## Computed values of mean nearest-neighbour distance, formation energy and density for crystals with the fluorite structure

For this report, the mean nearest-neighbour distance, formation energy and density of 7 crystals with the fluorite structure were calculated with PET-OMAD-S using UPET, and the results are collected in the following table. While the other values come from the calculations, the mean atomic mass is fixed by the formula of each crystal.

| crystal | mean nearest-neighbour distance (Å) | formation energy (eV/atom) | density (g/cm³) | mean atomic mass (u) |
|---|---|---|---|---|
| PdSi2 | 2.49 | -0.29 | 5.669 | 54 |
| IrSn2 | 2.74 | -0.31 | 11.213 | 143 |
| PdSn2 | 2.79 | -0.44 | 8.536 | 115 |
| CuSn2 | 2.77 | -0.01 | 7.675 | 100 |
| PdGe2 | 2.59 | -0.28 | 7.829 | 84 |
| MoSi2 | 2.51 | 0.22 | 5.208 | 51 |
| LuI2 | 3.19 | -0.95 | 7.115 | 143 |

In most cases, the crystals with a larger mean nearest-neighbour distance are also the ones whose mean atomic mass is higher, so the two properties tend to rise together. Not all crystals fit this pattern, as the case of PdSn2 and IrSn2 shows: the mean nearest-neighbour distance of PdSn2 is larger (2.79 Å against 2.74 Å), while its mean atomic mass is lower (115 u against 143 u). The series PdSi2 2.49 Å, PdGe2 2.59 Å, PdSn2 2.79 Å shows a steady rise in mean nearest-neighbour distance as one element is replaced by the next one down its group. At 3.19 Å, the mean nearest-neighbour distance of LuI2 is the largest in the table, whereas PdSi2 has the smallest mean nearest-neighbour distance, with 2.49 Å.